For 18 crystals of three elements, the volume per atom, density, formation energy and band gap given below were calculated with AM05 using Quantum ESPRESSO 7.5. Measured band gaps are usually larger than those obtained with AM05.

```
crystal       structure  volume per atom (Å³)  density (g/cm³)  formation energy (eV/atom)  band gap (eV)
MgOsO3             R-3c                 10.30             8.47                       -1.44           0.00
TiNbC2             R-3m                 10.44             6.55                       -0.80           0.00
ScNbO4            P-4m2                 10.48             5.33                       -2.93           1.86
HfTiO4          P-42_1m                 11.37             7.07                       -3.21           2.42
LaAlO3             P3m1                 13.24             5.36                       -2.70           2.23
LaLuO3             P3m1                 14.15             8.50                       -3.44           4.22
LaYO3              P3m1                 14.78             6.20                       -3.42           4.06
SrPbO3             Imma                 14.90             7.64                       -1.70           0.51
NbVMo2           P4/mmm                 15.18             9.18                       -0.08           0.00
ZrCoBi     half-Heusler                 19.20            10.35                       -0.46           1.02
ZrSnS4             Cmmm                 22.97             4.07                       -0.78           0.00
LiInSe           P4/mmm                 24.89             4.46                       -0.47           0.00
InPS4               I-4                 25.16             3.01                       -0.34           2.40
BaLiAs            P-6m2                 26.60             4.56                       -0.92           0.56
BaLiSb            P-6m2                 31.26             4.71                       -0.89           0.63
Cd3Hg2Te5           R3m                 35.07             6.52                       -0.30           0.00
CsRbBr2          P4/mmm                 38.56             4.07                       -1.76           4.08
Rb2PtGe2          P-3m1                 42.22             4.02                        0.00           0.00
```

Crystals with a larger band gap mostly have a lower formation energy. InPS4 and MgOsO3 go against this tendency: InPS4 has the larger band gap (2.40 eV against 0.00 eV), yet its formation energy, -0.34 eV/atom, is higher than that of MgOsO3, -1.44 eV/atom. The band gap is 2.42 eV for HfTiO4 and 2.40 eV for InPS4, nearly the same. The formation energy, however, is -3.21 eV/atom for HfTiO4 and -0.34 eV/atom for InPS4.